## Calculated band gap, effective hole mass and effective electron mass for crystals that contain scandium

For 7 crystals that contain scandium I calculated the band gap, effective hole mass and effective electron mass with optB88-vdW, using CP2K. The results are in the table. All structures had been relaxed with PBE first, and the calculations here were done on those. I took the mean atomic mass directly from the formula, as it did not come out of the calculations.

```
crystal       structure  band gap (eV)  mean atomic mass (u)  hole mass (mₑ)  electron mass (mₑ)
ScTaO4           P2_1/c           3.73                    48             1.9               1.441
Sc2Ga2InN5         R-3m           0.97                    41             0.7               0.327
ScGaBN3            P3m1           2.34                    28             0.6               0.262
Sc2Al2GaInN6         C2           1.79                    34             0.5               0.565
Sc5InN6            C2/m           0.79                    35             0.5               0.360
YSc4Al4InN10        P-1           1.04                    32             0.4               0.448
Sc5Al3N8           P2/m           0.56                    26             0.3               0.260
```

There was a general tendency for a higher mean atomic mass to go with a larger effective hole mass. One exception was Sc2Al2GaInN6: its mean atomic mass was higher than that of ScGaBN3 (34 u against 28 u), yet its effective hole mass was smaller (0.5 mₑ against 0.6 mₑ). The smallest effective hole mass belonged to Sc5Al3N8 (0.3 mₑ) and the largest effective hole mass to ScTaO4 (1.9 mₑ).